The table below lists the maximum shift of a host atom, defect formation energy and outward shift of the neighbours of 11 point defects in crystals that contain aluminium, calculated with PBE in Quantum ESPRESSO.

| crystal | crystal structure | defect | max. shift of a host atom (Å) | defect formation energy (eV) | mean outward shift of neighbours (Å) |
|---|---|---|---|---|---|
| Ga3AlN4 | P-43m | Ga vacancy, cell of 31 atoms | 0.19 | 6.91 | 0.191 |
| YAl2N3 | P-3m1 | Y vacancy, cell of 23 atoms | 0.10 | 6.12 | 0.083 |
| Al6C3N2 | R-3m | C-on-Al antisite (next to 1 C and 3 N), cell of 33 atoms | 0.49 | 5.20 | 0.028 |
| Al2GaInO6 | R3 | O vacancy (4-fold site), cell of 39 atoms | 0.53 | 4.33 | -0.053 |
| AlIn3O6 | R3 | In-on-Al antisite, cell of 40 atoms | 0.21 | 3.85 | 0.172 |
| Al3In2Sb4As | R3m | Sb vacancy (site 2 of 4), cell of 29 atoms | 1.66 | 2.88 | -0.504 |
| AlGaPN | R3m | Ga-on-P antisite, cell of 28 atoms | 0.20 | 2.81 | 0.093 |
| NbAlRu2 | Heusler | Ru vacancy, cell of 31 atoms | 0.08 | 2.52 | -0.063 |
| Al6NiRh2Ru3 | Immm | Ru vacancy (14-fold site), cell of 23 atoms | 0.06 | 1.50 | -0.017 |
| AlIn5P6 | P-4m2 | Al-on-In antisite (site 3 of 3), cell of 24 atoms | 0.16 | -0.72 | -0.153 |
| AlCuRu | half-Heusler | Ru vacancy, cell of 23 atoms | 0.79 | -0.77 | -0.793 |

There is a clear tendency in the table. Crystals whose outward shift of the neighbours is larger usually have a defect formation energy that is higher. Not every pair follows this. For the Ga-on-P antisite in AlGaPN and the O vacancy in Al2GaInO6 the outward shift of the neighbours is 0.093 Å and -0.053 Å, and the defect formation energy is 2.81 eV and 4.33 eV, so the Ga-on-P antisite in AlGaPN has the larger outward shift of the neighbours but the lower defect formation energy. The 4 crystals that contain nitrogen have a mean defect formation energy of 5.26 eV, the others one of 1.94 eV. We treat the defects as neutral and take the pure elements as the source and sink of atoms for their energies.